The table below gives the calculated band gap and ionisation energy of 9 films that contain calcium, obtained with LDA in VASP. Relaxation of the structures had been done with PBE ahead of these runs.

| crystal | crystal structure | film | band gap (eV) | ionisation energy (eV) |
|---|---|---|---|---|
| CaBr2(001) | – | 11 Å, Ca at the surface | 3.995 | 6.6 |
| Sr2Ca3Br10(001) | – | 11 Å, Sr at the surface | 3.896 | 6.2 |
| KCaCO3F(11-20) | P-6m2 | 10.3 Å | 3.894 | 6.0 |
| Ca3Pb2Br10(001) | – | 11 Å, Pb at the surface | 2.912 | 6.4 |
| Ca3Sn2Br10(001) | – | 11 Å, Sn at the surface | 2.801 | 6.4 |
| Ca3BN3(110) | P4/mmm | 10.1 Å | 0.720 | 3.1 |
| CaAl2GaAs(11-20) | P3m1 | 4.2 Å | 0.640 | 4.4 |
| CaMg2Bi2(11-20) | – | 10 Å, Bi at the surface | 0.603 | 4.4 |
| CaMg2BiAs(11-20) | – | 10 Å, As at the surface | 0.590 | 4.1 |

On the whole, the ionisation energy is higher where the band gap is larger. Not every pair fits. KCaCO3F(11-20) has a band gap of 3.894 eV and Ca3Sn2Br10(001) one of 2.801 eV, yet the ionisation energy of KCaCO3F(11-20) (6.0 eV) is lower than that of Ca3Sn2Br10(001) (6.4 eV). Averaged over the 4 crystals that contain bromine, the ionisation energy is 6.4 eV. For the others it is 4.4 eV. Of these crystals, CaBr2(001) has the highest ionisation energy, at 6.6 eV, whilst Ca3BN3(110) has the lowest ionisation energy, at 3.1 eV.